Below are mean nearest-neighbour distance and minimum direct gap for 9 films with (10-10) faces. Every value comes from PBEsol calculations done in Quantum ESPRESSO.

```
crystal            crystal structure    film  mean nearest-neighbour distance (Å)  minimum direct gap (eV)
SiO2(10-10)                   P3_221  11.4 Å                                 1.59                      2.6
CaMgO2(10-10)                   R-3m   5.5 Å                                 2.02                      2.3
MgZnCdTe3(10-10)              P6_3mc   7.7 Å                                 2.68                      1.7
HgTe(10-10)                 wurtzite  16.0 Å                                 2.79                      0.2
CdTe(10-10)                 wurtzite  11.9 Å                                 2.77                      1.2
MgO(10-10)                  wurtzite  11.4 Å                                 1.93                      3.0
Zn2SeS(10-10)                 P6_3mc  13.4 Å                                 2.31                      1.5
Cd3TeSe2(10-10)               P6_3mc   7.6 Å                                 2.62                      1.1
Sc2AlGa3N6(10-10)               P31m   4.9 Å                                 1.91                      1.7
```

On the whole, minimum direct gap and mean nearest-neighbour distance move in opposite directions. Where the minimum direct gap is larger, the mean nearest-neighbour distance is mostly smaller. Not every pair follows the tendency. The minimum direct gap of CaMgO2(10-10) is larger than that of Sc2AlGa3N6(10-10) (2.3 eV versus 1.7 eV), while its mean nearest-neighbour distance of 2.02 Å is larger than the 1.91 Å of Sc2AlGa3N6(10-10).